**Comparing band gap, density and volume per atom across crystals of space group P-4m2**

In this section we compare 8 crystals of space group P-4m2. With r2SCAN in the unnamed plane-wave code, we calculate their band gap, density and volume per atom, which the table lists. The column for mean atomic mass needs no calculation, since the formula alone determines it.

```
crystal	band gap (eV)	density (g/cm³)	volume per atom (Å³)	mean atomic mass (u)
AlGaBi2	0.0	6.634	32.2	128.7
In2Ag2SnSb	0.0	7.555	25.1	114.3
Ti2PdPtGe2	0.9	8.628	17.4	90.4
Ti2Al2Cu2PtIr	0.0	9.779	14.1	83.0
ScInN2	1.6	5.200	15.0	46.9
ScGaN2	2.3	4.592	12.9	35.7
ScAlN2	2.6	3.357	12.4	25.0
SiC3	1.6	3.329	8.0	16.0
```

The band gap and the mean atomic mass mostly move in opposite directions: a larger band gap usually comes with a lower mean atomic mass. Compared with SiC3, ScGaN2 goes against the trend. It has a larger band gap, 2.3 eV instead of 1.6 eV, and still its mean atomic mass of 35.7 u is higher than the 16.0 u of SiC3. For the band gap, we find a mean of 2.2 eV among the 3 crystals that contain scandium and a mean of 0.5 eV among the others. The series ScAlN2 2.6 eV, ScGaN2 2.3 eV, ScInN2 1.6 eV replaces one element by the next one down its group, and each step lowers the band gap.

These calculations cannot tell whether every crystal here can actually be made. Some exist only on paper.